This table collects our r2SCAN+D3(BJ) results for the mean nearest-neighbour distance and density of states near the Fermi level of 9 crystals that contain nitrogen. We run all calculations in VASP.

| crystal | mean nearest-neighbour distance (Å) | DOS within 0.2 eV of the Fermi level (states/eV per atom) |
|---|---|---|
| B3SbN4 (Imm2) | 1.4746 | 0.20 |
| AlGa2AsN2 (P3m1) | 2.0012 | 0.09 |
| InB2AsN2 (P3m1) | 1.8160 | 0.12 |
| ZnGeN2 (P-6m2) | 1.8649 | 0.34 |
| Ga2PN (P-6m2) | 2.0897 | 0.02 |
| Ga2In2AsN3 (Pm) | 2.0263 | 0.10 |
| MoN (P6_3/mmc) | 2.1525 | 0.35 |
| Cu4SnN4 (P-43m) | 2.0247 | 0.68 |
| InB2PN2 (P3m1) | 1.7866 | 0.12 |

The mean nearest-neighbour distance ranges from 1.4746 Å for B3SbN4 to 2.1525 Å for MoN. In this table, density of states near the Fermi level and mean nearest-neighbour distance show no clear relation.